Calculated densities of states near the Fermi level for crystals that contain carbon

Listed are 18 crystals that contain carbon with their densities of states near the Fermi level, as calculated with r2SCAN in VASP. All structures had been relaxed with PBE before these calculations. The mean atomic mass is derived from the formula rather than computed. Whether every crystal listed here can be made is not settled by these calculations. Some are known only on paper.

```
crystal              mean atomic mass (u)  DOS within 0.2 eV of the Fermi level (states/eV per atom)
HfTiC2 (R-3m)                       62.59                                                      0.128
HfNb2CN2 (I4mm)                     67.39                                                      0.284
Nb2SiC (Pmmn)                       56.48                                                      0.544
MoC (WC type)                       53.98                                                      0.195
Sr3Hf3Al2C2 (P-4m2)                 87.63                                                      0.311
K2Zn2CO (P-6m2)                     39.49                                                      0.257
Hf2CN (Pmmn)                        95.75                                                      0.171
VAu2CS (P-6m2)                      97.79                                                      0.745
TaNbWC3 (I4mm)                      82.29                                                      0.378
Mg3B5C (Amm2)                       15.44                                                      0.140
Hf2Ti3CN4 (R3m)                     56.86                                                      0.361
Ta2Nb2CN3 (P3m1)                    75.22                                                      0.332
Ti4TaCN4 (Imm2)                     44.05                                                      0.402
Nb3CN2 (P-6m2)                      53.12                                                      0.397
Cu3HgC (Pm-3m)                      80.65                                                      0.283
HfV2SiC2 (P3m1)                     55.41                                                      0.596
Mo3GeSnC3 (P3m1)                    64.40                                                      0.495
Si2GeSnC2 (I-4m2)                   45.26                                                      0.105
```

The density of states near the Fermi level is highest for VAu2CS, at 0.745 states/eV per atom, and lowest for Si2GeSnC2, at 0.105 states/eV per atom. In this set, the density of states near the Fermi level does not follow the mean atomic mass in any clear way.